Below are the effective electron mass and band gap of 7 crystals of two elements. They come from r2SCAN+D3(BJ)-ATM calculations in the unnamed plane-wave code.

```
crystal,structure,electron mass (mₑ),band gap (eV)
KF,rock salt,0.543,7.0
CdCl2,R-3m,0.387,4.2
GaS,P6_3/mmc,0.562,1.9
In2O3,Pbca,0.185,1.7
Sn2O3,C2/m,0.363,1.6
CdSe,zinc blende,0.095,1.1
Cu2S,P4_32_12,0.291,0.9
```

KF has the largest band gap, 7.0 eV. Cu2S has the smallest band gap, 0.9 eV. The effective electron mass largely follows the band gap. Crystals with a larger band gap mostly show a larger effective electron mass. Compare KF with GaS. The band gap of KF is larger, at 7.0 eV against 1.9 eV. But its effective electron mass is smaller, at 0.543 mₑ against 0.562 mₑ.